We calculate the Poisson's ratio, longitudinal speed of sound and Young's modulus of 6 crystals that contain phosphorus with revPBE+D3(BJ), using CP2K 2026.2, and collect the values in the table below.

<table>
<tr><th>crystal</th><th>structure</th><th>Poisson's ratio</th><th>longitudinal speed of sound (km/s)</th><th>Young's modulus (GPa)</th></tr>
<tr><td>B3SbP2</td><td>Imm2</td><td>0.1393</td><td>8.6</td><td>322.6</td></tr>
<tr><td>ZnGeP2</td><td>I-42d</td><td>0.2474</td><td>6.1</td><td>132.2</td></tr>
<tr><td>Al3As2P</td><td>P3m1</td><td>0.2672</td><td>6.5</td><td>114.3</td></tr>
<tr><td>Al2AsP</td><td>R3m</td><td>0.2686</td><td>6.8</td><td>117.2</td></tr>
<tr><td>ZnSnP2</td><td>I-42d</td><td>0.2708</td><td>5.3</td><td>103.0</td></tr>
<tr><td>SrHgPBr</td><td>Pmm2</td><td>0.3164</td><td>2.6</td><td>27.4</td></tr>
</table>

The Poisson's ratio is highest for SrHgPBr, at 0.3164, and lowest for B3SbP2, at 0.1393. In most cases, a crystal with a higher Poisson's ratio has a lower Young's modulus. Al2AsP and Al3As2P go against this tendency: Al2AsP has the higher Poisson's ratio (0.2686 against 0.2672), yet its Young's modulus is higher (117.2 GPa against 114.3 GPa).